## Comparing distance to the site's neighbours, change in volume per atom and substitution energy in silicon-doped crystals

Here we look at 7 silicon-doped crystals. For each one, the table gives the distance to the site's neighbours, change in volume per atom and substitution energy, calculated with PET-MAD-S 1.6 using UPET.

| crystal | crystal structure | defect | mean distance to neighbours (Å) | change in volume (%) | substitution energy (eV) |
|---|---|---|---|---|---|
| Al3Co | Cu3Au type | Si-doped, cell of 32 atoms | 2.630 | -0.614 | 0.5 |
| GaAs | NiAs type | Si-doped, cell of 36 atoms | 2.596 | -0.549 | 0.5 |
| Cu3SbS4 | I-42m | Si-doped, cell of 32 atoms | 2.168 | -2.710 | -1.8 |
| HfWO4 | Cmmm | Si-doped, cell of 24 atoms | 1.807 | -5.119 | -3.0 |
| InAlSb2 | P3m1 | Si-doped, −1.2% biaxial strain in the (0001) plane, cell of 36 atoms | 2.655 | -0.199 | 1.2 |
| NbAl10W | P312 | Si-doped, cell of 36 atoms | 2.775 | -0.614 | 0.4 |
| GaAl3As4 | Pm | Si-doped, cell of 32 atoms | 2.400 | -0.403 | 0.8 |

The change in volume per atom spans a range from -5.119 % for Si-doped HfWO4 up to -0.199 % for Si-doped InAlSb2. These are the smallest and largest values in the table. There is a tendency in the table: where the substitution energy is higher, the change in volume per atom is usually larger as well. It is a tendency, not a strict law, so some crystals may not follow it. The 4 crystals that contain aluminium have a mean change in volume per atom of -0.458 %, while the rest have a mean of -2.793 %.

All defects in this section are neutral. Their energies refer to atoms being exchanged with the pure elements.